**Computed Young's modulus and Poisson's ratio, crystals of space group Cmmm**

Scope: 14 crystals of space group Cmmm. Quantities: Young's modulus and Poisson's ratio. Method: SevenNet-l3i5, run in SevenNet. Unlike the other columns, the mean atomic mass is fixed by the formula alone.

| crystal | Young's modulus (GPa) | mean atomic mass (u) | Poisson's ratio |
|---|---|---|---|
| Sn4TeSe3 | 56.5 | 105 | 0.291 |
| Ba3Nb2SnO9 | 191.6 | 57 | 0.279 |
| Ba3Ru2SnO9 | 192.1 | 58 | 0.292 |
| Zr2HfSiO8 | 263.0 | 43 | 0.295 |
| ZrNb3O8 | 147.8 | 41 | 0.400 |
| Pb4TeSe3 | 53.7 | 149 | 0.292 |
| Zr2NbSiO8 | 246.7 | 36 | 0.305 |
| TaNb | 40.9 | 137 | 0.463 |
| TaIrO4 | 216.9 | 73 | 0.368 |
| Hf2SiGeO8 | 301.8 | 49 | 0.275 |
| TaNbO4 | 188.6 | 56 | 0.358 |
| HfGeO4 | 275.6 | 53 | 0.282 |
| Ge4TeSe3 | 82.6 | 82 | 0.241 |
| AlRe2B2 | 193.8 | 84 | 0.319 |

For these crystals, the Young's modulus is not a useful indicator of the Poisson's ratio. The series Ge4TeSe3 0.241, Sn4TeSe3 0.291, Pb4TeSe3 0.292 replaces one element by the next one down its group. The Poisson's ratio increases at every step.